## Table of volume per atom and density of states near the Fermi level for crystals that contain antimony

For 14 crystals that contain antimony, the table gives the volume per atom and density of states near the Fermi level as calculated with PBE in Quantum ESPRESSO 7.5.

```json
[
  {"crystal": "CdHgSbCl", "structure": "P3m1", "volume per atom (Å³)": 35.877, "DOS within 0.2 eV of the Fermi level (states/eV per atom)": 0.23},
  {"crystal": "In2SbP", "structure": "R3m", "volume per atom (Å³)": 31.213, "DOS within 0.2 eV of the Fermi level (states/eV per atom)": 0.06},
  {"crystal": "Bi4Sb", "structure": "I4/mmm", "volume per atom (Å³)": 30.801, "DOS within 0.2 eV of the Fermi level (states/eV per atom)": 0.65},
  {"crystal": "AlInSbAs", "structure": "R3m", "volume per atom (Å³)": 29.668, "DOS within 0.2 eV of the Fermi level (states/eV per atom)": 0.47},
  {"crystal": "InSb", "structure": "P4/mmm", "volume per atom (Å³)": 29.617, "DOS within 0.2 eV of the Fermi level (states/eV per atom)": 0.54},
  {"crystal": "SrHfSb6", "structure": "Cm", "volume per atom (Å³)": 28.983, "DOS within 0.2 eV of the Fermi level (states/eV per atom)": 0.47},
  {"crystal": "AlIn3Sb3N", "structure": "Pmm2", "volume per atom (Å³)": 28.772, "DOS within 0.2 eV of the Fermi level (states/eV per atom)": 0.21},
  {"crystal": "La2ZnAgSb4", "structure": "P-4m2", "volume per atom (Å³)": 26.669, "DOS within 0.2 eV of the Fermi level (states/eV per atom)": 0.21},
  {"crystal": "Ga2SbP", "structure": "P3m1", "volume per atom (Å³)": 25.168, "DOS within 0.2 eV of the Fermi level (states/eV per atom)": 0.06},
  {"crystal": "Ta2AgSb3", "structure": "P-4m2", "volume per atom (Å³)": 21.183, "DOS within 0.2 eV of the Fermi level (states/eV per atom)": 0.52},
  {"crystal": "TaSbS2", "structure": "P-6m2", "volume per atom (Å³)": 21.141, "DOS within 0.2 eV of the Fermi level (states/eV per atom)": 0.31},
  {"crystal": "Pt7Sb", "structure": "Fm-3m", "volume per atom (Å³)": 16.239, "DOS within 0.2 eV of the Fermi level (states/eV per atom)": 1.13},
  {"crystal": "PbSbO3", "structure": "cubic perovskite", "volume per atom (Å³)": 15.136, "DOS within 0.2 eV of the Fermi level (states/eV per atom)": 0.15},
  {"crystal": "B2SbN", "structure": "P-4m2", "volume per atom (Å³)": 12.084, "DOS within 0.2 eV of the Fermi level (states/eV per atom)": 0.35}
]
```

In2SbP and Bi4Sb have nearly the same volume per atom (31.213 Å³ and 30.801 Å³) but clearly different density of states near the Fermi level: 0.06 states/eV per atom against 0.65 states/eV per atom. There is no clear link between volume per atom and density of states near the Fermi level here.